With PBEsol in SIESTA, the Young's modulus, Debye temperature and formation energy were calculated for 18 crystals that contain potassium. The results are listed in the table. The mean atomic mass is not a result of the calculations. It follows from the formula.

| crystal | Young's modulus (GPa) | elastic Debye temperature (K) | mean atomic mass (u) | formation energy (eV/atom) |
|---|---|---|---|---|
| K2MgF4 (I4/mmm) | 77 | 438.46 | 25.5 | -3.386 |
| K2MgZnF6 (Fm-3m) | 111 | 493.37 | 28.2 | -3.075 |
| RbKGeF6 (P3m1) | 42 | 277.97 | 34.6 | -2.954 |
| CsK3F4 (Pm-3m) | 44 | 275.28 | 40.8 | -2.925 |
| KNaGeF6 (F-43m) | 49 | 337.25 | 27.6 | -2.779 |
| KTaO2 (P6_3/mmc) | 257 | 500.92 | 63.0 | -2.303 |
| K2PdF4 (P4/mmm) | 31 | 240.03 | 37.2 | -2.296 |
| CsKPdF6 (F-43m) | 24 | 192.75 | 43.6 | -2.266 |
| K2Na3Cl5 (I4/mmm) | 30 | 267.85 | 32.4 | -2.030 |
| KNaI2 (R-3m) | 20 | 146.21 | 79.0 | -1.668 |
| K3AgBr4 (Pm-3m) | 24 | 166.12 | 68.1 | -1.558 |
| RbKWCl6 (F-43m) | 22 | 168.78 | 57.9 | -1.517 |
| K3IO (Pm-3m) | 36 | 238.22 | 52.0 | -1.456 |
| K2PtCl6 (Fm-3m) | 26 | 189.47 | 54.0 | -1.431 |
| KRu2BiO6 (P4/mmm) | 212 | 474.36 | 54.6 | -1.256 |
| KCrS2 (R-3m) | 97 | 420.60 | 38.8 | -1.141 |
| KAg3Br4 (Pm-3m) | 27 | 150.36 | 85.3 | -0.770 |
| KSnSb (P6_3mc) | 36 | 181.72 | 93.2 | -0.367 |

The Young's modulus ranges from 20 GPa for KNaI2 to 257 GPa for KTaO2. The Young's modulus and the Debye temperature tend to rise together. A higher Young's modulus is mostly found with a higher Debye temperature. Against this tendency, the Debye temperature of KAg3Br4 (150.36 K) is lower than that of CsKPdF6 (192.75 K), although KAg3Br4 has a higher Young's modulus (27 GPa against 24 GPa). The tendency is likewise broken by KSnSb and K2Na3Cl5. For KSnSb, a Young's modulus of 36 GPa is obtained. For K2Na3Cl5, 30 GPa is obtained. So KSnSb has the higher Young's modulus. Its Debye temperature of 181.72 K is still lower than that of K2Na3Cl5 (267.85 K). If only the 3 crystals that contain oxygen are taken, the mean Young's modulus is 168 GPa. For the others, the mean is 44 GPa.